Using VASP 6.6.1 at the PBEsol level, we calculated the Debye temperature and Young's modulus of 10 crystals of two elements. The values are listed below.

| crystal | structure | elastic Debye temperature (K) | Young's modulus (GPa) |
|---|---|---|---|
| TaN | rock salt | 441.3 | 345.2 |
| FeNi3 | Cu3Au type | 518.8 | 276.3 |
| Ni3Tc | Cu3Au type | 444.9 | 239.6 |
| WAs2 | I4/mcm | 352.7 | 211.9 |
| CoCu | Pmmn | 438.5 | 209.7 |
| ZrAs | P6_3/mmc | 389.3 | 178.5 |
| HfAl | P4/mmm | 333.6 | 166.4 |
| ZrCd2 | cubic Laves | 289.2 | 125.2 |
| PdAs2 | C2/c | 300.1 | 111.5 |
| SiS2 | I-42d | 338.7 | 47.0 |

The Young's modulus ranges from 47.0 GPa for SiS2 to 345.2 GPa for TaN. On the whole, the Debye temperature is higher where the Young's modulus is higher. ZrCd2 and SiS2 go against this tendency. The Young's modulus is higher for ZrCd2 (125.2 GPa) than for SiS2 (47.0 GPa), whereas the Debye temperature of ZrCd2, 289.2 K, is lower than that of SiS2, 338.7 K.